Calculated density, maximum atomic spin moment and mean nearest-neighbour distance of crystals of two elements

For 9 crystals of two elements, the following table gives the density, maximum atomic spin moment and mean nearest-neighbour distance as calculated with PBEsol in GPAW. We take the mean atomic mass directly from the formula rather than from the calculations.

| crystal | structure | density (g/cm³) | max. spin moment of an atom (μB) | mean atomic mass (u) | mean nearest-neighbour distance (Å) |
|---|---|---|---|---|---|
| FeN | I4/mmm | 7.08 | 2.05 | 34.93 | 2.009 |
| NiCl3 | R-3c | 3.71 | 0.53 | 41.26 | 2.270 |
| CoNi2 | fluorite | 7.85 | 1.80 | 58.77 | 2.297 |
| CoRh2 | fluorite | 10.04 | 1.87 | 88.25 | 2.423 |
| Fe3Co | P4/mmm | 8.46 | 2.54 | 56.62 | 2.435 |
| Fe3Cu | Cu3Au type | 8.70 | 2.03 | 57.77 | 2.499 |
| TaFe2 | cubic Laves | 12.77 | 1.36 | 97.55 | 2.515 |
| Co3Pt | Cu3Au type | 13.08 | 1.78 | 92.97 | 2.556 |
| MnIr3 | Cu3Au type | 19.53 | 2.20 | 157.90 | 2.668 |

In most cases, a crystal with a higher density also has a larger mean nearest-neighbour distance. Compared with NiCl3, FeN has a higher density, 7.08 g/cm³ against 3.71 g/cm³, but a mean nearest-neighbour distance that is smaller, 2.009 Å against 2.270 Å. MnIr3 has the highest density in the table, 19.53 g/cm³, and NiCl3 has the lowest, 3.71 g/cm³.